**Point defects in crystals that contain copper: change in volume per atom, distance to the site's neighbours and substitution energy**

Calculated values (r2SCAN, the unnamed code) of the change in volume per atom, distance to the site's neighbours and substitution energy are tabulated for 13 point defects in crystals that contain copper.

| crystal | crystal structure | defect | change in volume (%) | mean distance to neighbours (Å) | substitution energy (eV) |
|---|---|---|---|---|---|
| Cu2ZnSnS4 | I-4 | I-doped, cell of 32 atoms | 3.17 | 2.83 | 1.44 |
| Al2Ni3Cu3 | P-4m2 | Au-doped, cell of 32 atoms | 2.19 | 2.60 | 0.58 |
| GaCuSe2 | I-42d | Hg-doped, cell of 32 atoms | 1.46 | 2.62 | 1.49 |
| InCuSe2 | I-42d | Ag-doped, cell of 40 atoms | 1.33 | 2.63 | 0.17 |
| Ga4InCu3O8 | Pmm2 | Zn-doped, cell of 32 atoms | 0.63 | 2.08 | 1.44 |
| MgAl2Cu | Cmcm | Cd-doped, cell of 48 atoms | 0.25 | 2.99 | 0.70 |
| SrCu2Sb2 | Cmme | Cd-doped, cell of 30 atoms | 0.15 | 2.73 | 1.31 |
| CuPt7 | Fm-3m | Pd-doped, cell of 32 atoms | -0.12 | 2.76 | 0.01 |
| ZnCu2GeTe4 | I-4 | Ga-doped, cell of 40 atoms | -0.38 | 2.64 | -0.98 |
| LaCu2Si2 | I4/mmm | Co-doped, cell of 25 atoms | -0.63 | 2.32 | 0.21 |
| Th8Cd3Cu | P422 | Ga-doped, cell of 24 atoms | -0.91 | 2.78 | -0.97 |
| Cu3BiSe4 | I-42m | Sn-doped, cell of 32 atoms | -1.13 | 2.60 | -0.89 |
| InCuO2 | R-3m | Al-doped, cell of 28 atoms | -4.30 | 1.95 | -3.29 |

- Where the substitution energy is higher, the change in volume per atom is mostly larger too.
- Against the tendency, the change in volume per atom of Zn-doped Ga4InCu3O8 is smaller than that of Au-doped Al2Ni3Cu3 (0.63 % against 2.19 %), although Zn-doped Ga4InCu3O8 has the higher substitution energy (1.44 eV against 0.58 eV).
- An exception is also observed between Cd-doped SrCu2Sb2 and Ag-doped InCuSe2. With substitution energy values of 1.31 eV and 0.17 eV, the higher substitution energy belongs to Cd-doped SrCu2Sb2. However, the change in volume per atom of Cd-doped SrCu2Sb2 (0.15 %) is smaller than that of Ag-doped InCuSe2 (1.33 %).
- The change in volume per atom of I-doped Cu2ZnSnS4, 3.17 %, is the largest change in volume per atom in the table. At the other end stands Al-doped InCuO2 with -4.30 %.

The defects are neutral, and their energies are for atoms exchanged with the pure elements.